With HSE06@PBE in GPAW, the band gaps were calculated for 10 crystals of four elements, and the table collects the results. Before these calculations, the structures were relaxed with PBEsol. The mean atomic mass is not a result of the calculations but follows from the formula.

| crystal | band gap (eV) | mean atomic mass (u) |
|---|---|---|
| BaZrB2O6 (R-3) | 6.476 | 34.6 |
| AlGa6InO12 (P1) | 3.907 | 37.6 |
| Rb2LiRhF6 (P-3m1) | 4.579 | 39.5 |
| HfGe2SnO8 (P2/m) | 3.182 | 47.5 |
| AlGa2InP4 (I-42m) | 2.278 | 50.6 |
| Ba2MgTeO6 (Fm-3m) | 3.827 | 52.3 |
| HfW2GeO10 (Pmm2) | 1.914 | 55.6 |
| RbKTa2O6 (Amm2) | 3.902 | 58.2 |
| Cs4Si2AsP3 (Cm) | 1.979 | 75.6 |
| SnPbCl2O (Pmmn) | 2.572 | 82.6 |

No crystal in the table exceeds the band gap of BaZrB2O6 (6.476 eV), and none falls below that of HfW2GeO10 (1.914 eV). Where the band gap is larger, the mean atomic mass is mostly lower. A counterexample is RbKTa2O6, whose band gap of 3.902 eV is larger than the 2.278 eV of AlGa2InP4, while its mean atomic mass, 58.2 u, is higher than the 50.6 u found for AlGa2InP4. Although the band gap of AlGa6InO12 (3.907 eV) is close to that of RbKTa2O6 (3.902 eV), their mean atomic mass differs clearly: 37.6 u against 58.2 u.